### Table of ionisation energy and mean nearest-neighbour distance for films that contain oxygen

Here are 7 films that contain oxygen with their ionisation energy and mean nearest-neighbour distance, calculated with PBE using CP2K 2026.2.

<table>
<tr><th>crystal</th><th>crystal structure</th><th>film</th><th>ionisation energy (eV)</th><th>mean nearest-neighbour distance (Å)</th></tr>
<tr><td>BiVO4(001)</td><td>I4_1/a</td><td>5.9 Å</td><td>7.36</td><td>1.8309</td></tr>
<tr><td>Ta2O5(010)</td><td>Cmmm</td><td>6.6 Å</td><td>5.57</td><td>1.9244</td></tr>
<tr><td>ZrHfO4(100)</td><td>Pmmn</td><td>3.6 Å</td><td>6.33</td><td>1.9852</td></tr>
<tr><td>HfO2(001)</td><td>I4_1/amd</td><td>7.8 Å</td><td>5.96</td><td>2.0580</td></tr>
<tr><td>LaTaO4(100)</td><td>I-4m2</td><td>4.0 Å</td><td>6.49</td><td>1.9722</td></tr>
<tr><td>TiO2(010)</td><td>Pbcn</td><td>11.2 Å</td><td>7.18</td><td>1.8531</td></tr>
<tr><td>HfSiO4(110)</td><td>F-43m</td><td>11.7 Å</td><td>5.43</td><td>1.6751</td></tr>
</table>

As far as this table goes, knowing the ionisation energy tells you little about the mean nearest-neighbour distance. BiVO4(001) has the highest ionisation energy in the table, at 7.36 eV, and HfSiO4(110) the lowest, at 5.43 eV.